**The electron affinity, minimum direct gap and mean nearest-neighbour distance of films that contain beryllium**

Here we collect calculated values of the electron affinity, minimum direct gap and mean nearest-neighbour distance for 14 films that contain beryllium. Every value comes from r2SCAN calculations run in VASP.

\begin{tabular}{lrrrrr}
\hline
crystal & crystal structure & film & electron affinity (eV) & minimum direct gap (eV) & mean nearest-neighbour distance (Å) \\
\hline
BeF2(10-11) & P6\_222 & 10.0 Å & 2.287 & 7.1 & 1.501 \\
BeO(001) & P4\_2/mnm & 10.8 Å & 1.088 & 6.2 & 1.582 \\
BeSe(110) & zinc blende & 3.7 Å & 2.600 & 4.6 & 2.130 \\
MgBeSe2(11-20) & P3m1 & 11.6 Å & 2.438 & 3.6 & 2.291 \\
Zn2BeS3(11-20) & P3m1 & 5.5 Å & 3.556 & 3.1 & 2.161 \\
BeS(110) & zinc blende & 5.2 Å & 4.019 & 3.0 & 2.045 \\
Be4CdSe2S3(11-20) & R3m & 5.4 Å & 3.532 & 2.9 & 2.117 \\
BeCd4Te3Se2(010) & Cm & 4.3 Å & 3.332 & 2.5 & 2.500 \\
ZnBeCdSe3(11-20) & P3m1 & 5.9 Å & 3.584 & 2.5 & 2.336 \\
MgBeHgS3(11-20) & P3m1 & 5.8 Å & 3.575 & 2.5 & 2.235 \\
Zn2BeTeS2(010) & Imm2 & 5.9 Å & 3.802 & 2.0 & 2.275 \\
CaBe2As2(11-20) & P-3m1 & 5.8 Å & 3.229 & 1.4 & 2.366 \\
BeSiAs2(110) & I-42d & 7.5 Å & 4.742 & 1.2 & 2.252 \\
MgBe2As2(11-20) & P-3m1 & 15.1 Å & 3.572 & 1.1 & 2.350 \\
\hline
\end{tabular}

The electron affinity and the minimum direct gap tend to move in opposite directions: a larger electron affinity mostly goes with a smaller minimum direct gap. The trend does not hold for BeS(110) and CaBe2As2(11-20). Although the electron affinity of BeS(110) is larger (4.019 eV against 3.229 eV), its minimum direct gap of 3.0 eV is larger than the 1.4 eV of CaBe2As2(11-20). Averaged over the 3 crystals that contain arsenic, the electron affinity is 3.848 eV. For the remaining crystals it is 3.074 eV.